Here we look at 13 crystals of space group P2/m that contain sulfur. Their lattice parameter a, lattice parameter b, formation energy and band gap, given in the table, come from calculations with r2SCAN+rVV10 carried out in VASP 6.6.1.

\begin{tabular}{lrrrr}
\hline
crystal & a (Å) & b (Å) & formation energy (eV/atom) & band gap (eV) \\
\hline
HfSnS4 & 5.92 & 3.633 & -1.174 & 0.33 \\
HfPtS4 & 5.80 & 3.593 & -1.113 & 0.96 \\
HfPdS4 & 5.73 & 3.587 & -1.031 & 0.37 \\
TiSnS4 & 5.81 & 3.537 & -1.011 & 0.00 \\
HfPt2SnS8 & 6.11 & 3.603 & -0.834 & 1.07 \\
TaPtS4 & 5.69 & 3.512 & -0.761 & 0.00 \\
VPtS4 & 5.36 & 3.430 & -0.721 & 0.00 \\
PtSnS4 & 5.58 & 3.613 & -0.564 & 1.20 \\
WSnS4 & 5.66 & 3.460 & -0.546 & 0.00 \\
Al2Si2TeS & 6.62 & 3.857 & -0.498 & 1.26 \\
PtWS4 & 5.44 & 3.413 & -0.445 & 0.00 \\
ReSnS4 & 5.55 & 3.387 & -0.414 & 0.00 \\
Sb4Se3S3 & 6.86 & 3.962 & -0.285 & 0.33 \\
\hline
\end{tabular}

There is a general tendency for the lattice parameter a to be larger in crystals whose lattice parameter b is larger, even if not every pair follows it. PtSnS4 and TiSnS4 go against this tendency. PtSnS4 has the larger lattice parameter b (3.613 Å against 3.537 Å), yet its lattice parameter a is smaller: 5.58 Å against 5.81 Å. The lattice parameter a ranges from 5.36 Å for VPtS4 up to 6.86 Å for Sb4Se3S3.